### Mean nearest-neighbour distance and elastic constant C11 across a set of crystals of space group P3m1 that contain nitrogen

The table below lists the mean nearest-neighbour distance and elastic constant C11 of 16 crystals of space group P3m1 that contain nitrogen, which I calculated with PET-MAD-S 1.6 in UPET.

| crystal | mean nearest-neighbour distance (Å) | C11 (GPa) |
|---|---|---|
| AlGa2In3AsN5 | 2.05 | 204.73 |
| GaInN2 | 2.00 | 257.14 |
| Al4In2As5N | 2.35 | 124.69 |
| Hf2NbC2N | 2.25 | 450.47 |
| AlIn2As2N | 2.27 | 123.42 |
| Ti2W3CN4 | 2.14 | 497.22 |
| Al5In2BN8 | 1.85 | 159.48 |
| NbMoCN | 2.19 | 482.65 |
| Al6PN5 | 1.92 | 274.95 |
| HfNbCN | 2.24 | 512.52 |
| GaBSbN | 1.85 | 215.46 |
| TaV2CN2 | 2.11 | 585.51 |
| TaWMo2N4 | 1.96 | 311.53 |
| TaNbN | 2.18 | 355.42 |
| ZrTa5CN5 | 2.20 | 500.96 |
| Hf2TaNbN4 | 2.21 | 493.46 |

I could not see any clear link between the elastic constant C11 and the mean nearest-neighbour distance in these results. The elastic constant C11 ranged from 123.42 GPa for AlIn2As2N up to 585.51 GPa for TaV2CN2. Averaged over the 6 crystals that contain carbon, the elastic constant C11 was 504.89 GPa. For the others the mean was 252.03 GPa.